### Computed maximum atomic spin moment, Fermi velocity and degree of spin polarisation near the Fermi level of crystals of three elements

Calculated with PBE in CP2K, the maximum atomic spin moment, Fermi velocity and degree of spin polarisation near the Fermi level of 9 crystals of three elements are collected in the table below. Before these calculations, all structures were relaxed with PBEsol.

\begin{tabular}{lrrr}
\hline
crystal & max. spin moment of an atom (μB) & mean Fermi velocity (×10⁵ m/s) & degree of spin polarisation (\%) \\
\hline
MnAl2Ni (P4/mmm) & 1.347 & 3.58 & 34.4 \\
CrMoN2 (P-6m2) & 1.256 & 2.63 & 46.3 \\
TaVCo2 (P4/mmm) & 0.479 & 2.96 & 52.1 \\
CrWN2 (P-6m2) & 1.359 & 2.48 & 55.9 \\
Co2NiGe (Heusler) & 1.173 & 2.59 & 57.5 \\
CoCuPt (P3m1) & 1.794 & 3.81 & 62.8 \\
FeRu2Sn (Heusler) & 3.152 & 3.74 & 66.9 \\
FeNiAu2 (P4/mmm) & 3.178 & 2.38 & 73.5 \\
ZnCrSe2 (P3m1) & 4.142 & 3.02 & 100.0 \\
\hline
\end{tabular}

Of all entries, ZnCrSe2 has the largest maximum atomic spin moment, at 4.142 μB, and TaVCo2 the smallest, at 0.479 μB. As a rule, a larger maximum atomic spin moment goes with a higher degree of spin polarisation near the Fermi level in this table, though not in every case. MnAl2Ni and TaVCo2 go against this tendency. The maximum atomic spin moment of MnAl2Ni is larger (1.347 μB against 0.479 μB), but its degree of spin polarisation near the Fermi level is lower (34.4 % against 52.1 %). Maximum atomic spin moment averages 1.149 μB among the 3 crystals that contain cobalt and 2.406 μB among the others.